Below you'll find layer spacing, mean nearest-neighbour distance and energy above the bulk for 10 sheets that contain antimony. These are calculated values (PET-OMat-S+D3(BJ), run in UPET).

```
crystal            form  layer spacing (Å)  mean nearest-neighbour distance (Å)  energy above the bulk (J/m²)
Bi2Sb4Te9      2 layers              10.12                                 3.03                         0.400
Bi2Sb2Te5Se    3 layers              10.02                                 3.03                         0.403
Sc2BiSbTe6     2 layers              10.07                                 2.93                         0.568
ScSbTe2Se      2 layers               9.90                                 2.88                         0.413
Sc2BiSbTe2Se4  2 layers               9.67                                 2.80                         0.627
Sb4Te2SeS3     3 layers               9.51                                 2.78                         0.347
Sb2Se3         3 layers               5.93                                 2.68                         0.531
GeSbTe3        2 layers               7.06                                 2.67                         0.366
TiZnSb2        4 layers               6.69                                 2.65                         0.642
InSbS          2 layers               5.46                                 2.64                         0.382
```

Comparing the energy above the bulk with the layer spacing across the table, there is no clear pattern.